Point defects in crystals that contain carbon: computed change in volume per atom and distance to the site's neighbours

Calculations with PET-OMat-S in UPET were carried out for 17 point defects in crystals that contain carbon, and the resulting change in volume per atom and distance to the site's neighbours are collected in the table.

| crystal | crystal structure | defect | change in volume (%) | mean distance to neighbours (Å) |
|---|---|---|---|---|
| SiGePbC | R3m | 14.3% P | 3.835 | 2.242 |
| Hf3Al2WC2 | P3m1 | 25% Si | 4.426 | 2.648 |
| TaSiC2 | P3m1 | 25% V | −2.744 | 1.970 |
| TiTa3C4 | P4/mmm | Zr-doped, cell of 32 atoms | 1.334 | 2.281 |
| LiBC5 | Amm2 | 16.7% Ni | −2.393 | 2.350 |
| Zr3C2 | R3m | 7.14% Si | 2.311 | 2.548 |
| Ta3AlC2 | P6_3/mmc | 16.7% Fe | −0.518 | 2.973 |
| Nb4Al2CN | P-3m1 | 6.25% Sb | 1.752 | 2.672 |
| Nb4WCN4 | P3m1 | P-doped, cell of 40 atoms | 2.395 | 2.364 |
| TiSi5C6 | P3m1 | 16.7% B | 2.145 | 2.161 |
| Ti2AlC | P6_3/mmc | 12.5% Ge | −0.601 | 2.962 |
| Si7Ge4C3 | R3m | 8.33% P | −0.942 | 2.266 |
| Si2Ge2SnC | P3m1 | 25% B, −2% biaxial strain in the (0001) plane | −1.697 | 1.567 |
| ZrTa5C6 | P-3m1 | 16.7% B | 1.364 | 2.280 |
| Zr3Ta4C7 | C2/m | 4.76% P | 2.225 | 2.461 |
| CdCN2 | R-3m | 6.25% Ga | −1.718 | 2.132 |
| Si3GeC2 | I-4m2 | 25% N | 7.472 | 1.884 |

No clear relation between change in volume per atom and distance to the site's neighbours is seen in this table.